The formation energy, mean nearest-neighbour distance, effective electron mass and density of 9 crystals of space group Immm are shown below. They were computed with GPAW 26.7.0 at the PBEsol level.

<table>
<tr><th>crystal</th><th>formation energy (eV/atom)</th><th>mean nearest-neighbour distance (Å)</th><th>electron mass (mₑ)</th><th>density (g/cm³)</th></tr>
<tr><td>Hf3SiO8</td><td>-3.21</td><td>1.92</td><td>0.8</td><td>8.4</td></tr>
<tr><td>SiSn3O8</td><td>-1.93</td><td>1.91</td><td>0.2</td><td>6.4</td></tr>
<tr><td>Ge3SnO8</td><td>-1.73</td><td>1.91</td><td>0.2</td><td>6.3</td></tr>
<tr><td>ZnCd2F6</td><td>-2.14</td><td>2.21</td><td>0.4</td><td>6.2</td></tr>
<tr><td>ZnSn2F6</td><td>-2.16</td><td>2.13</td><td>0.6</td><td>5.2</td></tr>
<tr><td>MgZn3F8</td><td>-2.60</td><td>2.01</td><td>0.5</td><td>4.5</td></tr>
<tr><td>GaSnF5</td><td>-2.42</td><td>1.97</td><td>0.6</td><td>4.2</td></tr>
<tr><td>NaLi5CdBr8</td><td>-1.54</td><td>2.74</td><td>0.4</td><td>3.9</td></tr>
<tr><td>KNa2Cl3</td><td>-1.88</td><td>2.81</td><td>0.4</td><td>2.1</td></tr>
</table>

The density and the mean nearest-neighbour distance tend to move in opposite directions. A higher density usually goes with a smaller mean nearest-neighbour distance. The tendency does not hold for ZnCd2F6 and GaSnF5. The density of ZnCd2F6 is higher: 6.2 g/cm³ against 4.2 g/cm³. But its mean nearest-neighbour distance is larger: 2.21 Å against 1.97 Å. The 3 crystals that contain oxygen have a mean density of 7.0 g/cm³. The others have a mean of 4.3 g/cm³.